Surface energy and work function: results for films with (0001) faces

This table holds surface energy and work function for 17 films with (0001) faces. The calculations used r2SCAN as implemented in VASP 6.6.1.

```
crystal       crystal structure    film  surface energy (J/m²)  work function (eV)
Ti3Ga(0001)            P6_3/mmc  16.1 Å                  2.108                4.13
HfNi3(0001)                R-3m   6.3 Å                  2.397                4.63
Ti4Al3(0001)             P6_3/m   4.5 Å                  1.878                4.38
Li(0001)                   R-3m   7.4 Å                  0.537                3.42
WSi2(0001)               P6_222   8.8 Å                  2.048                4.19
Zr3Al(0001)            P6_3/mmc  10.0 Å                  1.813                4.04
V3S4(0001)               P6_3/m   8.0 Å                  1.008                4.79
LiHg3(0001)            P6_3/mmc   4.8 Å                  0.439                3.74
Hf(0001)                    hcp  10.0 Å                  1.943                4.50
Pt4B(0001)                 R-3m  21.0 Å                  1.337                5.54
ThCd3(0001)            P6_3/mmc   9.8 Å                  0.984                3.53
Ni3S2(0001)                 R32   9.3 Å                  1.450                5.36
CrSi2(0001)              P6_222   8.4 Å                  2.004                4.19
MoSi2(0001)              P6_222   4.4 Å                  2.156                4.17
TiNi3(0001)            P6_3/mmc  14.4 Å                  2.351                5.07
Te(0001)                 P3_121  11.9 Å                  0.484                5.65
Cu3Sn(0001)            P6_3/mmc   4.3 Å                  1.030                4.44
```

Across the table, the surface energy ranges from 0.439 J/m² for LiHg3(0001) to 2.397 J/m² for HfNi3(0001). We see no clear link between the surface energy and the work function here. The 3 crystals that contain titanium have a mean surface energy of 2.112 J/m². For the others, the mean is 1.402 J/m².